## Data: band gap, volume per atom and density of crystals that contain sulfur

The following 16 crystals that contain sulfur are listed with their band gap, volume per atom and density, as calculated in VASP with PBEsol. Mean atomic masses are taken from the formulas, not from the calculations.

| crystal | structure | band gap (eV) | volume per atom (Å³) | mean atomic mass (u) | density (g/cm³) |
|---|---|---|---|---|---|
| Sn4Te2SeS | P4/mmm | 0.000 | 28.3 | 105.1 | 6.175 |
| Cd4TeSeS2 | I-4 | 0.663 | 27.8 | 90.0 | 5.383 |
| Mg5HgTeSe4S | Cm | 1.316 | 27.1 | 66.5 | 4.080 |
| GeSnS4 | I-4 | 2.000 | 25.4 | 53.3 | 3.478 |
| W3MoS12 | P4/mmm | 0.000 | 24.9 | 64.5 | 4.300 |
| PbSnS2 | Pmmm | 0.000 | 24.7 | 97.5 | 6.556 |
| In2AgAuS4 | P222_1 | 0.000 | 23.7 | 82.8 | 5.802 |
| RbNbS3 | Amm2 | 0.000 | 23.5 | 54.9 | 3.873 |
| Zn5Te2SeS2 | R3m | 0.271 | 23.2 | 72.5 | 5.181 |
| Rb2S3N2O3 | Pm | 1.136 | 21.8 | 34.3 | 2.614 |
| CdHg2SnS4 | Pmmm | 0.000 | 20.9 | 95.1 | 7.556 |
| Zn2SeS | F-43m | 1.475 | 20.8 | 60.4 | 4.827 |
| TlAuS2 | P6_3/mmc | 0.000 | 20.5 | 116.4 | 9.408 |
| Cu6Hg3As4S12 | R3 | 0.375 | 19.9 | 66.7 | 5.563 |
| BaSnSO2 | P4/mmm | 0.000 | 17.8 | 64.0 | 5.958 |
| LiNbS2 | P-6m2 | 0.000 | 15.6 | 41.0 | 4.363 |

Density ranges from 2.614 g/cm³ for Rb2S3N2O3 to 9.408 g/cm³ for TlAuS2. The table shows a tendency toward a higher density in crystals with a higher mean atomic mass.

The tendency does not hold for Zn5Te2SeS2 and BaSnSO2. Although the mean atomic mass of Zn5Te2SeS2 (72.5 u) is higher than that of BaSnSO2 (64.0 u), its density (5.181 g/cm³) is lower than that of BaSnSO2 (5.958 g/cm³). Larger volume per atom makes Zn5Te2SeS2 less dense than BaSnSO2: 23.2 Å³ against 17.8 Å³. This outweighs the heavier atoms of Zn5Te2SeS2, since density is mean atomic mass over volume per atom.